Crystals that contain arsenic: mean nearest-neighbour distance, density and formation energy

The mean nearest-neighbour distance, density and formation energy shown below were computed for 13 crystals that contain arsenic using PET-MAD-S 1.6 in UPET. Unlike the other columns, the mean atomic mass is fixed by the formula and needs no calculation.

```
crystal      structure  mean nearest-neighbour distance (Å)  mean atomic mass (u)  density (g/cm³)  formation energy (eV/atom)
GaBAs2          Pmn2_1                               2.1609                    58              5.4                      -0.152
Ga2In3AsP4         R3m                               2.4464                    68              4.7                      -0.399
Al6GaAs7           R3m                               2.4579                    54              3.9                      -0.591
AlGa2In3As6       P3m1                               2.5112                    80              5.2                      -0.413
NbAsP               Cm                               2.5268                    66              6.4                      -0.669
TaMoAs2         P2_1/m                               2.5490                   107             10.4                      -0.420
Al2Ga2Sb3As       Fmm2                               2.5541                    79              4.8                      -0.301
AlGa2Sb2As        P3m1                               2.5612                    81              5.0                      -0.292
BaZnAsF         P4/nmm                               2.6045                    74              5.7                      -2.148
In3Sb2As         I-4m2                               2.7479                   110              5.6                      -0.267
SrHg2As2          R-3m                               2.7598                   128              7.4                      -0.399
CaHgAs        P6_3/mmc                               2.9285                   105              7.2                      -0.605
BaPb2As2         P-3m1                               2.9625                   140              7.1                      -0.565
```

The largest mean nearest-neighbour distance in the table belongs to BaPb2As2 (2.9625 Å), and the smallest to GaBAs2 (2.1609 Å). On the whole, the mean nearest-neighbour distance is larger where the mean atomic mass is higher, although the trend is not strict. An example of an exception is provided by TaMoAs2 and BaZnAsF. The mean atomic mass is higher for TaMoAs2 (107 u) than for BaZnAsF (74 u), but the mean nearest-neighbour distance is smaller for TaMoAs2, at 2.5490 Å against 2.6045 Å.